## Electron affinity, band gap and ionisation energy, sheets that contain mercury

Electron affinity, band gap and ionisation energy were calculated for 8 sheets that contain mercury with PBE in VASP and are collected below.

| crystal | electron affinity (eV) | band gap (eV) | ionisation energy (eV) |
|---|---|---|---|
| HgSnBr6 | 5.20 | 1.865 | 7.062 |
| CdHgCl4 | 5.05 | 2.673 | 7.724 |
| MgHgBr4 | 4.94 | 2.059 | 7.002 |
| HgI2 | 4.80 | 1.417 | 6.213 |
| ZnHgBr4 | 4.72 | 2.091 | 6.806 |
| Hg2MoO4 | 4.69 | 2.250 | 6.944 |
| Hg2Br3Cl | 4.34 | 2.963 | 7.301 |
| ZnHgI4 | 4.31 | 1.981 | 6.288 |

The largest band gap belongs to Hg2Br3Cl (2.963 eV) and the smallest to HgI2 (1.417 eV). In most rows a higher ionisation energy goes with a larger band gap. Counterexample: ionisation energy of HgSnBr6 is higher than that of ZnHgBr4 (7.062 eV, 6.806 eV), yet the band gap of HgSnBr6 is smaller (1.865 eV, 2.091 eV).